Crystals that contain rubidium and their density and band gap

The table lists the density and band gap of 11 crystals that contain rubidium, calculated with PBEsol in VASP 6.6.1.

| crystal | structure | density (g/cm³) | band gap (eV) |
|---|---|---|---|
| RbAu5 | P6/mmm | 13.9 | 0.00 |
| RbCoF3 | cubic perovskite | 4.9 | 0.00 |
| RbIn6Ni4 | P-6m2 | 7.9 | 0.00 |
| Rb4MoS4 | P-43m | 3.3 | 0.24 |
| CsRbInAgCl6 | F-43m | 3.9 | 0.78 |
| Rb2CaHfSe4 | C2/m | 5.2 | 0.89 |
| Rb2SeI3Cl3 | R3m | 3.9 | 1.29 |
| RbYTiO4 | I4mm | 4.4 | 2.45 |
| Rb4Al3GaO8 | P-4m2 | 3.9 | 3.17 |
| Rb3KBr4 | Pm-3m | 3.3 | 4.22 |
| CsRbNa2Be2F8 | P3 | 3.0 | 6.29 |

Density and band gap are negatively correlated in this set: crystals whose density is higher mostly have a smaller band gap. The trend does not hold for RbYTiO4 and Rb4MoS4. Although the density of RbYTiO4, 4.4 g/cm³, is higher than that of Rb4MoS4, 3.3 g/cm³, the band gap of RbYTiO4 (2.45 eV) is larger than that of Rb4MoS4 (0.24 eV). The highest density in the table belongs to RbAu5 (13.9 g/cm³), the lowest density to CsRbNa2Be2F8 (3.0 g/cm³).